Below are 9 point defects in crystals that contain oxygen with their maximum atomic spin moment and maximum gap near the Fermi level, each calculated with HSE06@PBE using GPAW. All calculations start from structures relaxed with PBE.

<table>
<tr><th>crystal</th><th>crystal structure</th><th>defect</th><th>max. spin moment of an atom (μB)</th><th>max. gap near the Fermi level (eV)</th></tr>
<tr><td>Li2BiAsO6</td><td>R3</td><td>Bi interstitial, cell of 41 atoms</td><td>0.1</td><td>2.115</td></tr>
<tr><td>MgZnO2</td><td>P-4m2</td><td>Ag-doped, cell of 32 atoms</td><td>0.3</td><td>1.660</td></tr>
<tr><td>HfSiO4</td><td>I4_1/amd</td><td>As-doped, cell of 36 atoms</td><td>0.3</td><td>2.231</td></tr>
<tr><td>InHO2</td><td>Pmn2_1</td><td>P-doped, cell of 32 atoms</td><td>0.3</td><td>1.649</td></tr>
<tr><td>GeO2</td><td>C2</td><td>Sb-doped, cell of 24 atoms</td><td>0.2</td><td>1.972</td></tr>
<tr><td>MgZnW2O8</td><td>P2</td><td>F-doped, cell of 24 atoms</td><td>0.6</td><td>3.423</td></tr>
<tr><td>SiO2</td><td>P1</td><td>Al-doped, cell of 48 atoms</td><td>0.2</td><td>6.227</td></tr>
<tr><td>GeSnO4</td><td>Cmmm</td><td>N-doped, cell of 24 atoms</td><td>0.3</td><td>2.394</td></tr>
<tr><td>LaYO3</td><td>Cm</td><td>11.1% N</td><td>0.3</td><td>2.677</td></tr>
</table>

The maximum gap near the Fermi level is largest for Al-doped SiO2, with 6.227 eV, and smallest for P-doped InHO2, with 1.649 eV. Sorting the crystals by maximum gap near the Fermi level does not put them in any recognizable order of maximum atomic spin moment.